## Crystals that contain fluorine compared by band gap, mean nearest-neighbour distance, effective hole mass and formation energy

Here are 10 crystals that contain fluorine, with their band gap, mean nearest-neighbour distance, effective hole mass and formation energy as calculated with PBE+D3(BJ) using SIESTA.

\begin{tabular}{lrrrr}
\hline
crystal & band gap (eV) & mean nearest-neighbour distance (Å) & hole mass (mₑ) & formation energy (eV/atom) \\
\hline
BaAuTeF (P4/nmm) & 0.922 & 2.7866 & 0.4 & -1.984 \\
BaLiTeF (P4/nmm) & 2.890 & 2.7193 & 0.7 & -2.492 \\
Cs2CdCl2F2 (I4/mmm) & 3.610 & 2.4910 & 0.8 & -2.270 \\
NaPF4 (Cmcm) & 3.701 & 1.7951 & 3.0 & -2.458 \\
Cs2CdClF3 (Immm) & 3.701 & 2.4793 & 0.9 & -2.471 \\
Mg4H5F3 (Imm2) & 4.424 & 1.9460 & 1.3 & -1.565 \\
K4IF3 (Pm-3m) & 4.596 & 3.0494 & 1.5 & -2.386 \\
CaPbF4 (R-3m) & 4.676 & 2.4149 & 5.3 & -3.265 \\
Ca2ZnF6 (Immm) & 5.272 & 2.2524 & 3.3 & -3.485 \\
Ca2BeF6 (Immm) & 6.096 & 1.9870 & 3.2 & -3.476 \\
\hline
\end{tabular}

Where the effective hole mass is larger, the band gap is mostly larger too. Not every pair fits. With an effective hole mass of 5.3 mₑ, CaPbF4 is ahead of Ca2BeF6 at 3.2 mₑ, but its band gap of 4.676 eV is smaller than the 6.096 eV of Ca2BeF6.